Calculated surface energy, mean nearest-neighbour distance and work function for films that contain silicon

Using VASP 6.6.1 and PBE, we determined the surface energy, mean nearest-neighbour distance and work function of 11 films that contain silicon. The table summarizes these results.

| crystal | crystal structure | film | surface energy (J/m²) | mean nearest-neighbour distance (Å) | work function (eV) |
|---|---|---|---|---|---|
| TiSi(010) | Cmmm | 10.5 Å | 1.15 | 2.6334 | 3.649 |
| TiSi2(001) | Fddd | 10.7 Å | 1.91 | 2.5202 | 3.706 |
| TiTaSi2(100) | Immm | 8.9 Å | 2.01 | 2.5654 | 4.039 |
| HfPtSi(001) | Pnma | 11.3 Å | 2.32 | 2.5618 | 4.106 |
| WMo2Si6(001) | C222 | 13.2 Å | 1.95 | 2.5216 | 4.210 |
| ScNi2Si2(100) | I4/mmm | 5.7 Å | 1.89 | 2.3565 | 4.398 |
| HfSi(10-10) | NiAs type | 12.9 Å | 1.34 | 2.6837 | 4.482 |
| RhSi(010) | P2_1/c | 9.2 Å | 1.70 | 2.3897 | 4.554 |
| NiSi2(111) | fluorite | 6.3 Å | 1.04 | 2.3276 | 4.562 |
| Ir2SiGe(100) | P2_1 | 9.7 Å | 0.96 | 2.4854 | 4.631 |
| TiSi2O6(001) | C2/c | 10.1 Å | 1.78 | 1.6549 | 6.928 |

The data showed a general tendency for the work function to be smaller where the mean nearest-neighbour distance was larger. One deviation concerned HfSi(10-10) and TiSi2(001). Although HfSi(10-10) had the larger mean nearest-neighbour distance, with 2.6837 Å against 2.5202 Å, its work function (4.482 eV) was larger than that of TiSi2(001) (3.706 eV). The extremes of the mean nearest-neighbour distance were 2.6837 Å for HfSi(10-10) and 1.6549 Å for TiSi2O6(001).